# Crystals of two elements: density of states near the Fermi level and Fermi velocity

Given: the density of states near the Fermi level and Fermi velocity of 8 crystals of two elements, as calculated with PBE in PySCF. A separate method, r2SCAN, was used to relax the structures first. Only the mean atomic mass is taken from the formula. The calculations do not supply it.

| crystal | structure | DOS within 0.2 eV of the Fermi level (states/eV per atom) | mean atomic mass (u) | mean Fermi velocity (×10⁵ m/s) |
|---|---|---|---|---|
| SiSn | rock salt | 0.52 | 73 | 12.9 |
| HfW | CsCl type | 1.56 | 181 | 5.0 |
| HfIr3 | Cu3Au type | 0.69 | 189 | 5.0 |
| CuRh | Cmmm | 1.25 | 83 | 3.5 |
| TiSb | P6_3/mmc | 1.38 | 85 | 2.1 |
| HfW | P4/mmm | 0.99 | 181 | 4.8 |
| HgTe | rock salt | 0.60 | 164 | 7.9 |
| PdSb | NiAs type | 0.47 | 114 | 7.6 |

The highest Fermi velocity belongs to SiSn, at 12.9 ×10⁵ m/s, and the lowest Fermi velocity to TiSb, at 2.1 ×10⁵ m/s. As a tendency, the density of states near the Fermi level is lower where the Fermi velocity is higher. HfW (CsCl type) and CuRh go against it. Although the Fermi velocity of HfW (CsCl type) (5.0 ×10⁵ m/s) is higher than that of CuRh (3.5 ×10⁵ m/s), its density of states near the Fermi level (1.56 states/eV per atom) is higher than the 1.25 states/eV per atom of CuRh.